Below are the shear modulus, formation energy and transverse speed of sound of 8 crystals of space group Pm-3m. The calculations used optB88-vdW as implemented in CP2K 2026.2.

| crystal | shear modulus (GPa) | formation energy (eV/atom) | transverse speed of sound (km/s) |
|---|---|---|---|
| CsRb3H4 | 9.29 | −0.2938 | 1.787 |
| Cs3RbH4 | 8.36 | −0.2973 | 1.594 |
| Cd4Te3S | 23.50 | −0.4037 | 1.894 |
| SnPb3Te4 | 23.45 | −0.4119 | 1.800 |
| Cd3PbSe4 | 27.22 | −0.5236 | 1.981 |
| CdPb3Se4 | 25.32 | −0.5754 | 1.849 |
| Ti3AuC | 104.23 | −0.7157 | 3.600 |
| LaSc3As4 | 49.18 | −1.3696 | 3.113 |

- The formation energy and the shear modulus tend to move in opposite directions: a higher formation energy usually comes with a lower shear modulus.
- CsRb3H4 and Cs3RbH4 run counter to this tendency. The formation energy of CsRb3H4 (−0.2938 eV/atom) exceeds that of Cs3RbH4 (−0.2973 eV/atom), whereas the shear modulus of CsRb3H4 (9.29 GPa) is higher than that of Cs3RbH4 (8.36 GPa).
- CsRb3H4 has the highest formation energy in the table, −0.2938 eV/atom, and LaSc3As4 has the lowest formation energy, −1.3696 eV/atom.